## Formation energy and band gap of selected crystals of space group R3m

The formation energy and band gap of 16 crystals of space group R3m were determined by PBE+D3(BJ) calculations in ABINIT 10.8.3 and are presented below. The mean atomic mass is not a computed quantity but follows directly from the chemical formula.

```
crystal      formation energy (eV/atom)  band gap (eV)  mean atomic mass (u)
SiPbSb2                          0.2972           0.00                   120
InCuAsCl                        -0.0829           0.00                    72
In2Sb2Te5Se                     -0.2158           0.00                   119
InSbTe2Se                       -0.2553           0.00                   114
Ga2In2Te3S                      -0.2825           0.44                    98
AlCuAsCl                        -0.2899           0.00                    50
InSbTeSe2                       -0.2944           0.31                   104
InBiTeSe2                       -0.3532           0.31                   122
In4TeSe2S                       -0.4358           0.25                    97
Bi3SbS6                         -0.4435           0.43                    94
In4TeSeS2                       -0.4582           0.23                    91
InSe                            -0.4801           0.29                    97
GaS                             -0.7313           1.51                    51
KClO3                           -0.8050           5.04                    25
RbClO3                          -0.8126           5.17                    34
CsClO3                          -0.8283           5.29                    43
```

The series KClO3 5.04 eV, RbClO3 5.17 eV, CsClO3 5.29 eV, which differs only in one element taken from successive periods of the same group, shows a steady increase in band gap. The formation energy generally runs counter to the band gap, being lower in crystals whose band gap is larger. This tendency is not without exceptions. Although Ga2In2Te3S has the larger band gap (0.44 eV against 0.23 eV for In4TeSeS2), its formation energy of -0.2825 eV/atom is higher than that of In4TeSeS2, -0.4582 eV/atom.